The table below lists the volume per atom and formation energy of 15 crystals that contain nitrogen, all calculated with r2SCAN+D3(BJ)+SOC in the unnamed code.

\begin{tabular}{lrr}
\hline
crystal & volume per atom (Å³) & formation energy (eV/atom) \\
\hline
Sn3N4 (I-43d) & 14.648 & 0.17 \\
LaZrN2 (R-3m) & 14.458 & -1.84 \\
TaNb7N8 (P-6m2) & 10.533 & -1.37 \\
LuZrN2 (R-3m) & 12.391 & -2.11 \\
Sn3N4 (Fd-3m) & 13.053 & 0.01 \\
Ta7NbN8 (P-6m2) & 10.494 & -1.31 \\
YZrN2 (R-3m) & 13.013 & -2.06 \\
HfTi2MoN4 (Pmm2) & 10.009 & -1.55 \\
ZrHfTi2N4 (Pmm2) & 10.562 & -1.88 \\
ZrNb2CN2 (I4/mmm) & 11.310 & -1.20 \\
Ta5Nb3N8 (Amm2) & 10.506 & -1.33 \\
Sn3N4 (P6\_3/m) & 16.496 & 0.17 \\
ZnBeGe2N4 (I-4) & 10.130 & -0.56 \\
Nb2VCN2 (I4/mmm) & 10.281 & -1.01 \\
HfTi2VN4 (Pmm2) & 9.698 & -1.70 \\
\hline
\end{tabular}

Sorting the crystals by formation energy does not bring any order into the volume per atom. Averaged over the 3 crystals that contain tin, the formation energy is 0.12 eV/atom. For the remaining crystals the average is -1.49 eV/atom.